### Minimum direct gaps for a set of crystals of space group P6_3/mmc that contain oxygen

Calculations with PBE in SIESTA have given us the minimum direct gaps of 8 crystals of space group P6_3/mmc that contain oxygen, which are set out in the table below. All calculations start from structures that had previously been relaxed with PBEsol. The mean atomic mass in the table is not a result of the calculations but follows directly from the formula.

```
crystal  mean atomic mass (u)  minimum direct gap (eV)
CsYO2                   63.45                     3.11
CsLaO2                  75.95                     2.97
LuGaO3                  58.54                     2.79
Sc2SO2                  30.79                     2.78
CuScO2                  35.12                     2.44
CsInO2                  69.93                     2.15
AlAuO2                  63.99                     1.96
LiNbO2                  32.96                     1.67
```

Of all the entries, CsYO2 shows the largest minimum direct gap, namely 3.11 eV, and LiNbO2 the smallest, namely 1.67 eV. The minimum direct gap and the mean atomic mass do not appear to be connected in any clear way for these crystals. The mean atomic mass of LuGaO3 and of Sc2SO2 differs clearly (58.54 u and 30.79 u) even though their minimum direct gap is nearly identical (2.79 eV and 2.78 eV).